A look at elastic constant C12, elastic constant C33 and mean nearest-neighbour distance in crystals that contain lanthanum

None of the values below were measured. The elastic constant C12, elastic constant C33 and mean nearest-neighbour distance of these 6 crystals that contain lanthanum were calculated with PET-OMat-S in UPET 0.3.1.

```
crystal       structure  C12 (GPa)  C33 (GPa)  mean nearest-neighbour distance (Å)
Na2LaBiSb        P4/nmm      18.46       51.0                                 3.06
La2ZnAu          P4/mmm      44.86       57.2                                 3.26
LaCoPdSi2         I-4m2      63.53      168.0                                 2.58
La2Al3Ga3Pd4     P6/mmm      66.82      180.5                                 2.74
LaNi2Si3         P6/mmm     100.35      244.8                                 2.54
LaScAl2N4          R-3m     121.86      417.1                                 2.20
```

Looking at elastic constant C12 alone, LaScAl2N4 leads with 121.86 GPa, and Na2LaBiSb trails with 18.46 GPa. Sorted by elastic constant C33, the crystals fall in exactly the same order as when sorted by elastic constant C12, without a single exception. Not every crystal listed here is guaranteed to be makeable. Calculations of this kind cannot settle that, and some exist only on paper.